Films with (10-10) faces: calculated surface energy and density of states near the Fermi level

For 15 films with (10-10) faces, the surface energy and density of states near the Fermi level given below were computed with GPAW at the PBE level.

```
crystal          crystal structure    film  surface energy (J/m²)  DOS within 0.2 eV of the Fermi level (states/eV per atom)
ZrHfC2(10-10)                 R-3m   4.8 Å                   3.89                                                      0.900
TaN(10-10)                   P-62m   6.0 Å                   3.29                                                      0.559
SiPb(10-10)               wurtzite   7.7 Å                   0.51                                                      0.126
ZrAlNi(10-10)                P-62m  17.9 Å                   2.11                                                      0.649
AlIn2P3(10-10)               P-3m1   9.9 Å                   0.52                                                      0.265
Co2NiSi6(10-10)              P-3m1   9.8 Å                   1.82                                                      0.440
GePb2C(10-10)               P6_3mc   3.6 Å                   0.32                                                      0.181
FeTe(10-10)              NiAs type  10.7 Å                   0.58                                                      1.106
PtSn3Te8(10-10)              P-3m1  11.1 Å                   0.39                                                      0.612
TiS(10-10)               NiAs type   8.5 Å                   1.07                                                      1.208
Ta2NbN3(10-10)               P-62m  17.7 Å                   3.12                                                      0.302
TiMoN2(10-10)                P-3m1   7.4 Å                   1.97                                                      0.600
Al3Ni2(10-10)                P-3m1  10.5 Å                   2.18                                                      0.428
CoAuAs2(10-10)               P-3m1   6.7 Å                   0.55                                                      0.751
NiBi(10-10)              NiAs type  10.9 Å                   0.66                                                      0.734
```

The surface energy ranges from 0.32 J/m² for GePb2C(10-10) to 3.89 J/m² for ZrHfC2(10-10). The present results reveal no clear association between surface energy and density of states near the Fermi level. Crystals that contain nitrogen, 3 in number, show a mean surface energy of 2.79 J/m², whereas the others show a mean of 1.22 J/m².